Listed below are 9 crystals that contain zirconium together with their minimum direct gaps, as calculated in GPAW at the PBE0@PBE level. Structural relaxation was carried out earlier with PBE and not repeated for these calculations. The mean atomic mass in the table is not a calculated result. It follows directly from the chemical formula.

| crystal | structure | mean atomic mass (u) | minimum direct gap (eV) |
|---|---|---|---|
| Zr2HfGeSe8 | P-42m | 89 | 2.1 |
| Na2ZrAlBO6 | R3m | 25 | 5.4 |
| BaZr2PbO6 | P4/mmm | 62 | 5.5 |
| K2ZrAlBO6 | R3m | 28 | 5.9 |
| Na4ZrCO6 | C2 | 24 | 5.9 |
| SrZrO3 | I4/mcm | 45 | 6.3 |
| ZrHfO4 | Cmmm | 56 | 6.4 |
| SrZrO3 | R3m | 45 | 6.5 |
| Ba2SrZr2SnO9 | P3m1 | 54 | 6.7 |

Knowing the minimum direct gap of a crystal here tells us little about its mean atomic mass. Averaged over the 3 crystals that contain strontium, the minimum direct gap is 6.5 eV. For the remaining crystals it is 5.2 eV. The minimum direct gap ranges from 2.1 eV for Zr2HfGeSe8 up to 6.7 eV for Ba2SrZr2SnO9. With minimum direct gaps of 5.4 eV and 5.5 eV, Na2ZrAlBO6 and BaZr2PbO6 are close in this respect, yet the mean atomic mass is 25 u for the one and 62 u for the other.